**Crystals of space group Pbcn that contain oxygen: lattice parameter c and volume per atom**

The values in the table are computed ones: the lattice parameter c and volume per atom of 13 crystals of space group Pbcn that contain oxygen, from PBEsol runs in Quantum ESPRESSO 7.5.

```
crystal   c (Å)  volume per atom (Å³)
PbO2     5.4734                13.676
CrO2     4.8185                 9.163
Al2O3    4.9548                 8.400
TaAlO4   4.7672                10.040
SnO2     5.2580                11.990
In2O3    5.5956                12.263
GeO2     4.7933                 9.248
SiO2     4.4972                 7.716
ZrO2     5.1907                12.232
HfO2     5.1948                12.078
NbO2     5.0989                11.621
Ga2O3    5.1245                 9.464
TiO2     4.8820                10.153
```

The volume per atom spans the range from 7.716 Å³ for SiO2 to 13.676 Å³ for PbO2. A larger volume per atom is usually found in the crystals with a larger lattice parameter c, although not in every case. An example that breaks the trend is Al2O3, which has a larger lattice parameter c than TaAlO4 (4.9548 Å and 4.7672 Å) but a volume per atom that is smaller (8.400 Å³ and 10.040 Å³). Moving one element down its group gives the series TiO2 10.153 Å³, ZrO2 12.232 Å³, HfO2 12.078 Å³, and here the volume per atom shows no steady rise or fall.